A table of crystals of space group Pm that contain silicon with their lattice parameter b, volume per atom and density

Here are 10 crystals of space group Pm that contain silicon. For each one the table gives the lattice parameter b, volume per atom and density. These are calculated values, from RPBE runs in SIESTA 5.4.2.

```
crystal      b (Å)  volume per atom (Å³)  density (g/cm³)
Co2Ni2Si3Ge  3.192                 12.74            6.391
Ni4Si3Ge     3.274                 12.86            6.324
Co2Pd2Si3Ge  3.283                 14.01            7.225
Ni2PdPtSi4   3.464                 14.10            7.818
NiPtSi2      3.491                 14.14            9.098
Co2Pt2Si3Ge  3.423                 14.16            9.746
CoPd4PtSi3   3.471                 14.40            9.786
NiPdPt2Si4   3.520                 14.84            9.341
PtIrSi       3.795                 14.91           15.420
ZrNb3Si4     3.781                 16.29            6.144
```

Crystals with a larger lattice parameter b tend to have a larger volume per atom as well. The rule is not strict. Ni2PdPtSi4 is an exception. Its lattice parameter b is larger than that of Co2Pt2Si3Ge (3.464 Å against 3.423 Å). Yet its volume per atom is smaller: 14.10 Å³ against 14.16 Å³. Of all the crystals here, ZrNb3Si4 has the largest volume per atom: 16.29 Å³. At the other end sits Co2Ni2Si3Ge, with 12.74 Å³. Look at this series, where one element moves down a group: Co2Ni2Si3Ge 12.74 Å³, Co2Pd2Si3Ge 14.01 Å³, Co2Pt2Si3Ge 14.16 Å³. The volume per atom rises at every step. RPBE tends to overestimate volumes slightly. This makes the densities slightly too low.